We compute the net spin moments per atom of 11 crystals of three elements with vdW-DF, using SIESTA, and collect the results in the table below. All calculations use structures that we first relax with PBEsol. We obtain the mean atomic mass from the chemical formula, not from the calculations.

```
crystal   structure  net moment per atom (μB)  mean atomic mass (u)
Fe3Co2Ni     P4/mmm                     2.048                    57
CaMn2Se4     spinel                     1.143                    67
CsCrCl3        C2/m                     0.800                    58
AlCo3Cu        P2/m                     0.717                    53
InCoNi         P3m1                     0.365                    77
TaVO4          Cmmm                     0.330                    49
VSO          Pmn2_1                     0.270                    33
Co3Si2Ge       Cmmm                     0.267                    51
CoNiB          Fmmm                     0.190                    43
CaNi4O8        R-3m                     0.144                    31
NaVO2          C2/m                     0.000                    26
```

- The net spin moment per atom ranges from 0.000 μB for NaVO2 to 2.048 μB for Fe3Co2Ni.
- A higher mean atomic mass mostly goes with a larger net spin moment per atom in this set.
- InCoNi and Fe3Co2Ni illustrate a departure: the mean atomic mass is 77 u for InCoNi and 57 u for Fe3Co2Ni, but the net spin moment per atom of InCoNi (0.365 μB) is smaller than that of Fe3Co2Ni (2.048 μB).
- We split the table into the 4 crystals that contain oxygen and the others. Their mean net spin moment per atom is 0.186 μB and 0.790 μB, respectively.
- With almost equal mean atomic mass, 57 u for Fe3Co2Ni and 58 u for CsCrCl3, the two crystals still differ clearly in net spin moment per atom: 2.048 μB against 0.800 μB.